### Summary of bulk modulus, Young's modulus and transverse speed of sound for crystals of four elements

For 15 crystals of four elements we calculated the bulk modulus, Young's modulus and transverse speed of sound with PET-OMat-S, running UPET, and the results are summarised below.

```
crystal       structure  bulk modulus (GPa)  Young's modulus (GPa)  transverse speed of sound (km/s)
Rb2Sn4Br5Cl5         Cm                6.51                    9.3                               1.0
CdPb4Te4S           R3m               38.85                   15.5                               0.8
Cd5TeSe3S            Pm               43.30                   41.1                               1.7
Cd6TeSeS4          P3m1               47.30                   42.1                               1.8
Zn2CdHgS4          P3m1               57.80                   59.8                               2.1
In4As2PN            R3m               58.08                   68.0                               2.2
AlIn7Sb2P6           Pm               51.82                   69.4                               2.4
InCuAgPt           Pmmm              123.89                   94.8                               1.7
W2TeS6O3           Cmmm               71.99                  109.5                               3.2
MgZnTe2O8            P2              122.71                  161.3                               3.3
ScAlGa2N4         P-42m              159.74                  196.8                               4.1
Cr12CdHgGe2        Fm-3              190.27                  202.0                               3.0
YRh2ReSi2          Cmmm              180.66                  239.3                               3.2
Li2TaSbO6           R-3              144.18                  245.1                               4.0
Zr2VW3Si3          Amm2              195.08                  250.6                               3.1
```

The highest bulk modulus belongs to Zr2VW3Si3 (195.08 GPa), the lowest bulk modulus to Rb2Sn4Br5Cl5 (6.51 GPa). On the whole, the Young's modulus is higher where the bulk modulus is higher. The tendency does not hold for Cr12CdHgGe2 against Li2TaSbO6: the bulk modulus is higher for Cr12CdHgGe2 (190.27 GPa against 144.18 GPa), whereas its Young's modulus is lower (202.0 GPa against 245.1 GPa). The mean bulk modulus is 51.85 GPa for the 5 crystals that contain sulfur and 123.29 GPa for the others.